Comparing in-plane Young's modulus and mean nearest-neighbour distance across sheets that contain bismuth

The table below gives the in-plane Young's modulus and mean nearest-neighbour distance for 10 sheets that contain bismuth. All numbers come from SevenNet-0 calculations run in SevenNet 0.13.0.

| crystal | in-plane Young's modulus (N/m) | mean nearest-neighbour distance (Å) |
|---|---|---|
| BiIO | 65.54 | 2.718 |
| BiSbTe2Se | 30.55 | 2.981 |
| InBiTe3 | 31.29 | 3.023 |
| BiBrO | 71.93 | 2.641 |
| BiOF | 84.07 | 2.442 |
| InBiS3 | 46.83 | 2.669 |
| ScBiTe2S | 45.20 | 2.856 |
| Bi2S3 | 46.21 | 2.800 |
| SnBi2Te4 | 39.69 | 3.120 |
| BiClO | 74.06 | 2.590 |

Among these crystals, the in-plane Young's modulus is highest for BiOF, with 84.07 N/m. It is lowest for BiSbTe2Se, with 30.55 N/m. When the in-plane Young's modulus is higher, the mean nearest-neighbour distance is usually smaller. The trend does not hold for SnBi2Te4 and BiSbTe2Se. SnBi2Te4 has an in-plane Young's modulus of 39.69 N/m, while BiSbTe2Se has 30.55 N/m. However, SnBi2Te4 has a mean nearest-neighbour distance of 3.120 Å, which is larger than the 2.981 Å of BiSbTe2Se.